### Comparing films that contain silicon by density of states near the Fermi level, work function and surface energy

The table below lists the density of states near the Fermi level, work function and surface energy of 17 films that contain silicon, all calculated with PBE in Quantum ESPRESSO.

```
crystal          crystal structure   film  DOS within 0.2 eV of the Fermi level (states/eV per atom)  work function (eV)  surface energy (J/m²)
MoSiC2(11-20)                  R3m  7.8 Å                                                       0.47               4.578                    1.8
CuSi2P3(11-20)                P3m1  5.6 Å                                                       0.46               5.121                    0.5
WSi2(100)                   I4/mmm  6.5 Å                                                       0.71               4.947                    2.7
HfMoSi(001)                   Pnma  8.2 Å                                                       0.64               4.272                    2.4
WMoSi4(010)                 P2_1/m  6.8 Å                                                       0.64               4.262                    2.2
ZrTiSi2Ge2(100)                 C2  8.8 Å                                                       0.51               4.056                    1.4
TaIrSi2(100)                Pmn2_1  8.3 Å                                                       0.57               4.690                    1.3
Zr2Si3Ge(001)                 C2/m  7.4 Å                                                       0.37               4.235                    1.3
TiSi2(001)                    Fddd  4.3 Å                                                       0.79               3.937                    1.8
PdPtSi2(100)                Pmn2_1  7.2 Å                                                       0.40               4.785                    1.4
ZrSi(010)                     Cmcm  5.0 Å                                                       0.53               3.253                    1.7
W3MoSi8(010)                  Cmmm  3.9 Å                                                       1.12               4.508                    2.4
Ta2NbSi6(001)                 C222  6.6 Å                                                       0.87               4.191                    2.4
NiMoSi(110)           half-Heusler  7.9 Å                                                       1.06               4.694                    1.7
Si2GeC(11-20)                  R3m  7.1 Å                                                       0.20               4.672                    1.1
Zr2SiGe(010)                P2_1/m  5.8 Å                                                       0.42               3.726                    1.6
ScTaRu2Si2(100)             Pmn2_1  6.0 Å                                                       0.70               4.368                    2.3
```

Looking down the column, WSi2(100) has the highest surface energy in the table (2.7 J/m²), while CuSi2P3(11-20) has the lowest (0.5 J/m²). As a general pattern, the density of states near the Fermi level tends to be higher where the surface energy is higher. Some crystals may not follow it. Not every pair follows it. Compare HfMoSi(001) and NiMoSi(110): the surface energy of HfMoSi(001) is 2.4 J/m², that of NiMoSi(110) is 1.7 J/m², but for the density of states near the Fermi level we find 0.64 states/eV per atom for HfMoSi(001) and 1.06 states/eV per atom for NiMoSi(110), so the density of states near the Fermi level of HfMoSi(001) is lower. A second exception appears when we compare Zr2SiGe(010) with TaIrSi2(100). Of the two, Zr2SiGe(010) has the higher surface energy (1.6 J/m² against 1.3 J/m²), yet its density of states near the Fermi level is lower than that of TaIrSi2(100) (0.42 states/eV per atom against 0.57 states/eV per atom). The 3 crystals that contain tungsten have a mean surface energy of 2.4 J/m². For the others, the mean is 1.6 J/m².